We now look at 9 crystals that contain tin. Their estimated Vickers hardness and band gap, as given below, come from PBEsol calculations carried out in GPAW.

```
crystal      structure  estimated Vickers hardness (GPa)  band gap (eV)
SiGeSn2           P3m1                               3.3            0.0
Si3Ge3SnC           Cm                               8.8            0.0
Si5Sn             Imm2                               7.8            0.2
Si2Ge3Sn            Cm                               7.0            0.0
Si2Ge3Sn          P3m1                               6.5            0.0
Sn3N4            I-43d                               6.1            0.3
SiSn       zinc blende                               5.8            0.5
SiSn              Imm2                               5.3            0.0
SiGe4Sn           P3m1                               6.0            0.0
```

The highest estimated Vickers hardness in the table belongs to Si3Ge3SnC (8.8 GPa). The lowest estimated Vickers hardness belongs to SiGeSn2 (3.3 GPa). We find no clear connection between the estimated Vickers hardness and the band gap in these crystals. Sn3N4 and SiGe4Sn have nearly the same estimated Vickers hardness (6.1 GPa and 6.0 GPa), yet their values of band gap differ clearly: 0.3 eV against 0.0 eV.